The volume per atom and density of 20 crystals of space group C2/c were calculated with PBE in the unnamed code and are gathered in the table that follows. Unlike the other columns, the mean atomic mass comes from the formula alone and not from the calculations.

\begin{tabular}{lrrr}
\hline
crystal & mean atomic mass (u) & volume per atom (Å³) & density (g/cm³) \\
\hline
LiH & 4.0 & 18.4 & 0.358 \\
NaH3 & 6.5 & 15.5 & 0.698 \\
Al & 27.0 & 16.9 & 2.653 \\
Si & 28.1 & 15.9 & 2.939 \\
Al5P2 & 28.1 & 17.4 & 2.684 \\
S & 32.1 & 35.1 & 1.516 \\
FeO & 35.9 & 10.8 & 5.532 \\
MnF & 37.0 & 15.6 & 3.927 \\
ZnSiP2 & 38.9 & 17.3 & 3.738 \\
ZrO2 & 41.1 & 11.6 & 5.905 \\
CdS2 & 58.8 & 23.6 & 4.142 \\
CsCuS2 & 65.1 & 27.6 & 3.913 \\
Ga & 69.7 & 19.2 & 6.027 \\
Ge & 72.6 & 24.1 & 5.011 \\
As & 74.9 & 22.6 & 5.517 \\
Br & 79.9 & 40.5 & 3.279 \\
Rb & 85.5 & 92.8 & 1.529 \\
Sr & 87.6 & 54.7 & 2.660 \\
Nb2PtSe5 & 97.0 & 25.0 & 6.450 \\
TiTl2Te3 & 139.9 & 31.7 & 7.320 \\
\hline
\end{tabular}

The mean atomic mass and the volume per atom move largely in step, and a larger volume per atom is found mostly among the crystals whose mean atomic mass is higher. Among the crystals that break the pattern are ZrO2 and LiH, where a higher mean atomic mass for ZrO2 (41.1 u against 4.0 u) goes with a smaller volume per atom (11.6 Å³ against 18.4 Å³). At 92.8 Å³, the volume per atom of Rb is the largest listed, whereas that of FeO, at 10.8 Å³, is the smallest.